Table of elastic constant C11 and bulk modulus for crystals of space group P-4m2 that contain tin

The table lists the elastic constant C11 and bulk modulus of 8 crystals of space group P-4m2 that contain tin, calculated with PBEsol in GPAW. Unlike the other columns, the mean atomic mass is fixed by the chemical formula.

```
crystal,C11 (GPa),bulk modulus (GPa),mean atomic mass (u)
TiSnC2,269,151,48
Si11Sn,171,88,36
Si7Sn,161,84,39
Si7Ge8Sn,156,78,56
Si3Sn,146,76,51
SiGe2Sn,122,64,73
Ge3Sn,113,60,84
GeSnPb2,64,39,151
```

The order by the elastic constant C11 and the order by the bulk modulus are identical. The highest bulk modulus belongs to TiSnC2 (151 GPa), the lowest bulk modulus to GeSnPb2 (39 GPa). Of the crystals in the table, 4 contain germanium. Their mean bulk modulus is 60 GPa, against 100 GPa for the remaining ones.